# Calculated volume per atom and band gap for crystals of space group P-42m

Calculations with PBE in the unnamed plane-wave code were carried out for 10 crystals of space group P-42m. The table lists the resulting volume per atom and band gap. It was taken into account that PBE usually gives band gaps below the measured values.

| crystal | volume per atom (Å³) | band gap (eV) |
|---|---|---|
| Mg2ZnAs2P4 | 22.2 | 0.000 |
| Al5In3Au4 | 20.6 | 0.000 |
| Li6WSiTe8 | 36.6 | 0.000 |
| Li6WSiS8 | 27.3 | 0.000 |
| MgCd5As4 | 26.4 | 0.000 |
| ScAlGa2N4 | 12.2 | 2.404 |
| GeSnPb6 | 40.3 | 0.000 |
| ZrHf3O8 | 11.4 | 4.441 |
| Li6WSiSe8 | 30.5 | 0.000 |
| Al4SbAs2P | 24.3 | 0.648 |

The volume per atom was largest for GeSnPb6 (40.3 Å³) and smallest for ZrHf3O8 (11.4 Å³). Crystals with a larger band gap generally had a smaller volume per atom. Against the tendency, Al4SbAs2P shows a larger band gap than Al5In3Au4 (0.648 eV vs. 0.000 eV), while its volume per atom is larger (24.3 Å³ vs. 20.6 Å³). The 3 crystals that contain silicon had a mean volume per atom of 31.5 Å³, the others one of 22.5 Å³.